The mean nearest-neighbour distance and surface energy shown for these 18 films that contain titanium are calculated values, obtained with PET-OMAD-S in UPET.

```
crystal        crystal structure    film  mean nearest-neighbour distance (Å)  surface energy (J/m²)
TiTa4Mo5(110)             P4/mmm   4.5 Å                                2.598                   2.72
Ti2NbN3(110)              I4/mmm   8.6 Å                                2.073                   1.10
TiC(110)               rock salt  12.3 Å                                2.086                   3.88
ZrTiN2(010)                 C2/m   6.2 Å                                2.042                   2.86
Ti2TaBi(110)              P4/mmm  12.3 Å                                2.774                   1.29
TiCu(100)                 P4/nmm   7.7 Å                                2.545                   2.28
TiWO4(010)                  Cmmm  10.3 Å                                1.929                   1.00
Ti3MoN2(010)                Imm2   6.2 Å                                1.993                   1.99
ZrTiC2(110)               P4/mmm  20.5 Å                                2.207                   1.68
TiNbC2(11-20)               R-3m   9.3 Å                                2.105                   3.67
TiSi2(001)                  Cmcm   7.2 Å                                2.459                   1.86
Hf2TiN3(100)              P2_1/m  16.2 Å                                2.124                   2.79
TiNbSi2(010)                Cmmm   6.7 Å                                2.573                   1.25
TiSnO4(110)               I4_1md   4.7 Å                                1.878                   0.98
TiN(110)               rock salt   6.0 Å                                1.994                   3.10
TiTaSi4(010)              P2_1/m   3.6 Å                                2.469                   1.83
TiCrC2(11-20)               R-3m   5.9 Å                                1.937                   2.94
TiVC2(110)                P4/mmm  12.6 Å                                2.052                   1.60
```

There is no obvious trend linking surface energy to mean nearest-neighbour distance among these crystals. TiSnO4(110) has the smallest mean nearest-neighbour distance in the set, 1.878 Å, while that of Ti2TaBi(110) is the largest, at 2.774 Å.